Calculated maximum shift of a host atom, outward shift of the neighbours and defect formation energy of point defects in crystals that contain nitrogen

We ran PET-OMat-S calculations in UPET for 8 point defects in crystals that contain nitrogen. The table gives the resulting maximum shift of a host atom, outward shift of the neighbours and defect formation energy for each of them.

```
crystal,crystal structure,defect,max. shift of a host atom (Å),mean outward shift of neighbours (Å),defect formation energy (eV)
Al3PN2,Imm2,"P vacancy, cell of 29 atoms",0.35,-0.131,2.063
Ca4In2N,I4_1/amd,"In vacancy, cell of 27 atoms",0.11,0.017,1.734
BN,Cmc2_1,"N vacancy, +1% biaxial strain in the (11-20) plane, cell of 31 atoms",0.07,0.046,5.627
Ta2NbN3,P-6,"Ta vacancy (3-fold site), cell of 35 atoms",0.07,0.053,3.527
BC2N,Pmm2,"C vacancy (next to 2 B and 2 C), cell of 31 atoms",0.11,0.082,4.785
Ti2CN,R-3m,"N vacancy, cell of 27 atoms",0.09,0.083,2.669
ZrTi3C3N,R3m,"Ti vacancy (site 3 of 3), cell of 31 atoms",0.10,0.087,6.505
YScN2,P4/mmm,"Y vacancy, cell of 31 atoms",0.12,0.108,8.655
```

The outward shift of the neighbours spans from −0.131 Å for the P vacancy in Al3PN2 up to 0.108 Å for the Y vacancy in YScN2. The defect formation energy and the outward shift of the neighbours follow each other fairly well. A higher defect formation energy usually means a larger outward shift of the neighbours. An exception to this trend shows up with the N vacancy in BN and the N vacancy in Ti2CN. Although the N vacancy in BN has the higher defect formation energy of the two (5.627 eV against 2.669 eV), its outward shift of the neighbours is smaller, at 0.046 Å against 0.083 Å. Splitting the table helps here: crystals that contain carbon (3 of them) average 0.084 Å in outward shift of the neighbours, the remaining ones 0.019 Å. Defect energies are for neutral defects, with atoms exchanged with the pure elements.